Calculated values (r2SCAN, the unnamed code) of the elastic constant C13, elastic constant C33 and band gap for 10 crystals that contain indium follow.

| crystal | structure | C13 (GPa) | C33 (GPa) | band gap (eV) |
|---|---|---|---|---|
| Ga2In5N7 | R3m | 89 | 298.3 | 0.174 |
| Sc2InN3 | I4/mmm | 127 | 339.6 | 0.927 |
| In3AsN2 | I-4m2 | 87 | 111.8 | 0.000 |
| AlInSbAs | P3m1 | 27 | 119.8 | 0.349 |
| InAgO2 | R-3m | 87 | 324.5 | 0.726 |
| GaIn6P7 | R3 | 38 | 136.1 | 1.164 |
| LuIn3C3 | P6_3/mmc | 56 | 188.3 | 0.482 |
| GaIn6As7 | R3 | 32 | 113.9 | 0.170 |
| Ga2In5Sb7 | R3m | 25 | 86.0 | 0.000 |
| InAu | NiAs type | 76 | 125.2 | 0.000 |

As a rule, a higher elastic constant C33 goes with a larger band gap, though not in every case. An exception: Ga2In5N7, with elastic constant C33 298.3 GPa, has a band gap of 0.174 eV, while GaIn6P7, with elastic constant C33 136.1 GPa, has 1.164 eV. So Ga2In5N7 has the higher elastic constant C33, but its band gap is smaller.